Calculations with SCAN in VASP provided the densities of states near the Fermi level of 19 crystals that contain germanium, which are presented in the following table. Structural relaxation was carried out beforehand with a different method, PBE. The mean atomic mass is determined by the formula of each crystal and is therefore independent of the calculations.

| crystal | structure | DOS within 0.2 eV of the Fermi level (states/eV per atom) | mean atomic mass (u) |
|---|---|---|---|
| Hf4Ge3Sn | R3m | 0.40 | 131.32 |
| Ge3Sn4 | C2/m | 0.44 | 98.96 |
| TiTaGe2 | P4/mmm | 0.76 | 93.52 |
| PdGe | zinc blende | 0.47 | 89.53 |
| NiPtSiGe | P2_1 | 0.40 | 88.62 |
| HfNiSiGe | Pm | 0.49 | 84.47 |
| AlMo6Ge | Pm-3 | 0.51 | 84.41 |
| LuCo2SiGe | I4mm | 0.41 | 78.71 |
| Ni3PtSiGe3 | Pm | 0.33 | 77.14 |
| Si3Ge3Pb2C2 | R3m | 0.20 | 74.06 |
| CeCo2SiGe | I4mm | 0.92 | 71.74 |
| Ni3Pd3Si2Ge | P-6 | 0.25 | 69.35 |
| MoSiGe | I4mm | 0.09 | 65.55 |
| Ge7C | P3m1 | 0.06 | 65.05 |
| ZrSi2Ge3 | I-4m2 | 0.27 | 60.88 |
| CdGeN2 | P3m1 | 0.12 | 53.26 |
| ZrSi3Ge2C2 | P3m1 | 0.27 | 43.10 |
| V3GeS4O | P-6m2 | 0.25 | 41.08 |
| NbGeO4 | R-3m | 0.26 | 38.26 |

For most pairs of crystals in the table, the one with the higher density of states near the Fermi level also has the higher mean atomic mass. One departure from the trend concerns CeCo2SiGe and Hf4Ge3Sn. With 0.92 states/eV per atom against 0.40 states/eV per atom, CeCo2SiGe has the higher density of states near the Fermi level, but its mean atomic mass (71.74 u) is lower than that of Hf4Ge3Sn (131.32 u).

The comparison of NbGeO4 with MoSiGe gives a further exception. With 0.26 states/eV per atom, the density of states near the Fermi level of NbGeO4 is higher than the 0.09 states/eV per atom of MoSiGe, whereas the mean atomic mass of NbGeO4, at 38.26 u, is lower than that of MoSiGe, at 65.55 u. The density of states near the Fermi level ranges from 0.06 states/eV per atom for Ge7C to 0.92 states/eV per atom for CeCo2SiGe.